All values of bulk modulus, Young's modulus, transverse speed of sound and Poisson's ratio in this table come from PET-OMat-S calculations performed with UPET 0.3.1 on 9 crystals of three elements.

| crystal | bulk modulus (GPa) | Young's modulus (GPa) | transverse speed of sound (km/s) | Poisson's ratio |
|---|---|---|---|---|
| InNi2Sb (P4/mmm) | 104.52 | 32.01 | 1.1 | 0.449 |
| RbTl6Au4 (P-6m2) | 33.67 | 17.82 | 0.7 | 0.412 |
| TiBiO3 (cubic perovskite) | 179.34 | 156.45 | 2.7 | 0.355 |
| Mg2HgTe3 (I-4m2) | 34.10 | 31.27 | 1.5 | 0.347 |
| BeCd2Te3 (P3m1) | 38.85 | 42.04 | 1.7 | 0.320 |
| ZrHfCo4 (F-43m) | 164.71 | 186.91 | 2.6 | 0.311 |
| NbV3O8 (Cmmm) | 216.09 | 253.32 | 4.5 | 0.305 |
| BaAl3Cu (I4mm) | 52.29 | 78.19 | 2.7 | 0.251 |
| Ga2AsP (Pmn2_1) | 66.43 | 106.91 | 3.1 | 0.232 |

At the upper end of the range of Young's modulus lies NbV3O8 with 253.32 GPa, and at the lower end RbTl6Au4 with 17.82 GPa. Moving to entries with a higher Young's modulus, one usually finds that the bulk modulus is higher as well. One deviation concerns BaAl3Cu and InNi2Sb, where the Young's modulus is higher for BaAl3Cu (78.19 GPa, compared with 32.01 GPa for InNi2Sb) but the bulk modulus of BaAl3Cu (52.29 GPa) is lower than that of InNi2Sb (104.52 GPa).